### A table of computed minimum direct gaps for crystals of four elements

Using r2SCAN in GPAW, we computed the minimum direct gaps of 8 crystals of four elements. The table summarizes these results. All structures had been relaxed with PBEsol before these calculations. The mean atomic mass is not a computed result. It follows directly from the chemical formula.

| crystal | structure | minimum direct gap (eV) | mean atomic mass (u) |
|---|---|---|---|
| Al2GaSbAs2 | I-4m2 | 1.4 | 65.88 |
| Mg4ZnCdAs4 | Pm | 1.1 | 57.47 |
| BaCaLi2As2 | P-3m1 | 1.2 | 56.86 |
| Lu2ScAlO6 | P4/mmm | 3.5 | 51.79 |
| ScGa2InN4 | P3m1 | 1.5 | 44.41 |
| KLaTi2O6 | P4/mmm | 2.5 | 36.97 |
| YScAlN3 | Imm2 | 1.5 | 33.81 |
| Mg4TiSiO8 | F-43m | 5.2 | 21.51 |

In most cases, the crystals with a higher mean atomic mass have a smaller minimum direct gap. An exception appears for Lu2ScAlO6 and YScAlN3. Their mean atomic masses are 51.79 u and 33.81 u, so the mean atomic mass of Lu2ScAlO6 is higher. Their minimum direct gaps are 3.5 eV and 1.5 eV, so the minimum direct gap of Lu2ScAlO6 is larger. The minimum direct gap spans from 1.1 eV for Mg4ZnCdAs4 to 5.2 eV for Mg4TiSiO8. The 3 crystals that contain oxygen have a mean minimum direct gap of 3.7 eV. The remaining crystals average 1.3 eV.